For 10 films with (110) faces, the table reports the minimum direct gap, ionisation energy and mean nearest-neighbour distance, computed at the r2SCAN level in VASP.

| crystal | crystal structure | film | minimum direct gap (eV) | ionisation energy (eV) | mean nearest-neighbour distance (Å) |
|---|---|---|---|---|---|
| ZrSiO4(110) | I4_1/amd | 9.4 Å | 4.8 | 8.14 | 1.7154 |
| LiF(110) | rock salt | 7.2 Å | 7.0 | 7.55 | 1.9145 |
| ZnO(110) | zinc blende | 11.3 Å | 1.5 | 6.10 | 1.9336 |
| ZnSe(110) | zinc blende | 8.0 Å | 2.4 | 5.99 | 2.3995 |
| Ga2InP3(110) | Cmc2_1 | 3.9 Å | 2.5 | 5.91 | 2.3176 |
| RbBr(110) | CsCl type | 17.3 Å | 4.5 | 5.51 | 3.5512 |
| GaAs(110) | zinc blende | 18.4 Å | 1.2 | 5.14 | 2.4426 |
| Si2GeC(110) | I-42d | 3.5 Å | 1.3 | 5.14 | 1.9200 |
| SnPbTe2(110) | P4/mmm | 19.4 Å | 0.8 | 4.28 | 3.0886 |
| CsNa2Bi(110) | Heusler | 11.5 Å | 0.4 | 2.36 | 3.3395 |

As a tendency, the ionisation energy is higher for crystals whose minimum direct gap is larger. The tendency does not hold for RbBr(110) and ZnO(110). Although the minimum direct gap of RbBr(110) is larger (4.5 eV compared with 1.5 eV), its ionisation energy, 5.51 eV, is lower than that of ZnO(110), 6.10 eV.